### Band gap and ionisation energy of films with (100) faces

The table lists the band gap and ionisation energy of 8 films with (100) faces. All values were calculated with HSE06@PBE in GPAW. The relaxation of the structures was done beforehand, with PBEsol.

```
crystal       crystal structure                    film  band gap (eV)  ionisation energy (eV)
AlPO4(100)                  I-4                  10.1 Å          5.763                    9.74
HfO2(100)              P4_2/nmc                   3.6 Å          5.649                    7.25
PbClF(100)               P4/nmm                  10.2 Å          4.551                    7.12
Hf2SO3(100)                   –  10 Å, S at the surface          2.627                    7.21
InAlN2(100)              Pmn2_1                   6.6 Å          2.410                    6.38
LiAlBr4(100)               Cmmm                  16.8 Å          1.986                    6.96
Ga3AsP2(100)              I-4m2                   7.8 Å          1.744                    5.57
SrZnNF(100)              P4/nmm                   5.5 Å          1.736                    4.32
```

In the table, the band gap ranges from 1.736 eV for SrZnNF(100) to 5.763 eV for AlPO4(100). So AlPO4(100) has the largest band gap and SrZnNF(100) the smallest band gap. The ionisation energy and the band gap tend to rise together. A crystal with a higher ionisation energy usually has a larger band gap too. The trend does not hold for Hf2SO3(100) and PbClF(100). Hf2SO3(100) has an ionisation energy of 7.21 eV and PbClF(100) one of 7.12 eV. Still, the band gap of Hf2SO3(100) is smaller: 2.627 eV against 4.551 eV.